For 11 point defects in crystals that contain antimony, the table gives the gap between filled and empty levels and maximum atomic spin moment. The calculations used LAK as implemented in VASP. The structures used here had been relaxed with PBEsol.

```
crystal     crystal structure                                                      defect  gap between filled and empty levels (eV)  max. spin moment of an atom (μB)
TiCoSb                    R3m               25% Fe, −2% biaxial strain in the (111) plane                                     0.000                              1.67
BiSbSe3                     –                           Ti-doped, sheet, cell of 20 atoms                                     0.352                              0.86
Sr2AlSbO6               Fm-3m                                Sb vacancy, cell of 39 atoms                                     0.000                              0.49
Sb2S2IBr                    –                                               25% Se, sheet                                     0.033                              0.21
Al4Sb3P                 P-43m                           Sb interstitial, cell of 33 atoms                                     0.158                              0.20
Al4SbAs2P                  Pm                           As interstitial, cell of 33 atoms                                     0.193                              0.18
BiSbTe2Se                   –                           Sn-doped, sheet, cell of 20 atoms                                     0.066                              0.17
BiSbTe2S                    –                                              12.5% P, sheet                                     0.000                              0.10
Al3SbAs2                 Imm2                                Sb vacancy, cell of 29 atoms                                     0.314                              0.07
AlSb              zinc blende                                Sb vacancy, cell of 31 atoms                                     0.000                              0.06
Al6Sb3As2P               P31m  P-on-Al antisite (next to 1 As and 3 Sb), cell of 36 atoms                                     0.141                              0.00
```

Averaged over the 3 crystals that contain arsenic, the gap between filled and empty levels is 0.216 eV. The other crystals average 0.076 eV. The maximum atomic spin moment and the gap between filled and empty levels show no clear relation in this table.